The following data cover 16 crystals of space group R32 that contain indium. Their band gap and formation energy were calculated with PBE, using VASP 6.6.1.

```
crystal,band gap (eV),formation energy (eV/atom)
Sc2GaInO6,3.07,-2.55
LuInO3,2.23,-2.50
Al2GaInO6,2.72,-2.27
Ga3InB4O12,2.34,-2.07
AlIn2BO6,2.08,-1.99
NbInO3,0.00,-1.98
LaIn2BO6,0.60,-1.94
AlIn3O6,1.57,-1.88
CeIn2PbO6,0.64,-1.86
ZrIn2SnO6,1.26,-1.75
Ga3InO6,1.85,-1.73
Al5InN6,2.14,-0.96
GaInS3,0.17,-0.48
GaInSe3,0.00,-0.42
GaInTe3,0.00,-0.16
Zn5In,0.00,0.08
```

On the whole, a higher formation energy goes with a smaller band gap. Al5InN6 is an exception: its formation energy is higher than that of NbInO3 (−0.96 eV/atom against −1.98 eV/atom), yet its band gap is larger (2.14 eV against 0.00 eV). Although their formation energies are almost equal, at −1.99 eV/atom and −1.98 eV/atom, AlIn2BO6 and NbInO3 differ clearly in band gap: 2.08 eV against 0.00 eV.

Calculations with PBE generally underestimate band gaps relative to measurement.